### Crystals with the cubic perovskite structure: calculated band gap and effective electron mass

Consider the 8 crystals with the cubic perovskite structure in the table below, whose band gap and effective electron mass have been obtained from TASK calculations run in GPAW. Before these calculations, the structures were relaxed with r2SCAN, a different method. Only the mean atomic mass does not stem from the calculations, since the formula already determines it.

| crystal | band gap (eV) | mean atomic mass (u) | electron mass (mₑ) |
|---|---|---|---|
| SrZrO3 | 4.6 | 45.37 | 0.540 |
| SrSnO3 | 3.0 | 50.87 | 0.248 |
| CsGeCl3 | 1.4 | 62.38 | 0.189 |
| SrHfO3 | 5.2 | 62.82 | 0.503 |
| CsCaBr3 | 6.5 | 82.54 | 0.817 |
| CsSnBr3 | 1.3 | 98.27 | 0.168 |
| CsPbBr3 | 3.0 | 115.96 | 0.251 |
| CsGeI3 | 0.7 | 117.25 | 0.099 |

Of all the crystals in the table, CsCaBr3 has the largest effective electron mass, 0.817 mₑ, and CsGeI3 the smallest, 0.099 mₑ. Broadly speaking, the crystals with a larger band gap are also those with a larger effective electron mass, though the link is a tendency rather than a rule. A case that runs against it is SrHfO3, whose band gap of 5.2 eV exceeds the 4.6 eV of SrZrO3, while its effective electron mass of 0.503 mₑ is smaller than the value for SrZrO3, 0.540 mₑ.